Here the calculated formation energies are shown for 9 crystals that contain arsenic. The values come from PBE calculations carried out in Quantum ESPRESSO. No calculation is involved in the mean atomic mass, which is obtained from the formula.

```
crystal            formation energy (eV/atom)  mean atomic mass (u)
In2AsP (P2_13)                          -0.11                 83.88
GaSb7As4P4 (Pmm2)                        0.05                 84.10
BeSnAs2 (R3m)                           -0.10                 69.39
GaAl3As4 (P-43m)                        -0.45                 56.29
Ga5Sb4As (I-4m2)                        -0.18                 91.06
AlIn4Sb4As (Imm2)                       -0.14                104.82
Al2Ga3As4P (R3m)                        -0.42                 59.38
Al4AsPN2 (Amm2)                         -0.64                 30.23
AlGa3As2N2 (Cm)                         -0.19                 51.75
```

As a general tendency, the formation energy and the mean atomic mass rise together: crystals whose formation energy is higher usually have a higher mean atomic mass. Ga5Sb4As and BeSnAs2 are one counterexample. The formation energy of BeSnAs2 (-0.10 eV/atom) is higher than that of Ga5Sb4As (-0.18 eV/atom), but the mean atomic mass of BeSnAs2 (69.39 u) is lower than that of Ga5Sb4As (91.06 u). If only the 5 crystals that contain aluminium are considered, the mean formation energy is -0.37 eV/atom. The remaining crystals give a mean of -0.08 eV/atom. The highest formation energy in the table belongs to GaSb7As4P4 (0.05 eV/atom), and the lowest to Al4AsPN2 (-0.64 eV/atom).